## Calculated work function, surface energy and mean nearest-neighbour distance of films with (11-20) faces that contain lithium

The table below gives the work function, surface energy and mean nearest-neighbour distance of 9 films with (11-20) faces that contain lithium, as calculated with PBEsol in VASP.

```
crystal,crystal structure,film,work function (eV),surface energy (J/m²),mean nearest-neighbour distance (Å)
RbLi4La(11-20),P6/mmm,7.8 Å,2.7,0.3,3.184
Na2LiSbO4(11-20),P-6m2,5.4 Å,4.2,0.4,1.944
Li(11-20),R-3m,7.7 Å,2.9,0.5,2.974
LiCrPBr(11-20),P3m1,3.5 Å,4.7,0.6,2.387
LiMoC2(11-20),R-3m,7.7 Å,4.8,0.8,1.947
LiNiSO(11-20),R3m,6.1 Å,4.8,0.9,1.931
LiOsO3(11-20),R3c,10.1 Å,5.3,1.4,1.878
LiMoO2(11-20),R-3m,8.3 Å,3.3,1.8,2.006
LiTaO2(11-20),P6_3/mmc,4.3 Å,3.2,2.4,1.925
```

Where the surface energy is higher, the mean nearest-neighbour distance is mostly smaller. This does not hold for LiCrPBr(11-20) and Na2LiSbO4(11-20). The surface energy of LiCrPBr(11-20) is higher (0.6 J/m² against 0.4 J/m²), but its mean nearest-neighbour distance is larger, at 2.387 Å against 1.944 Å. The mean nearest-neighbour distance ranges from 1.878 Å for LiOsO3(11-20) to 3.184 Å for RbLi4La(11-20).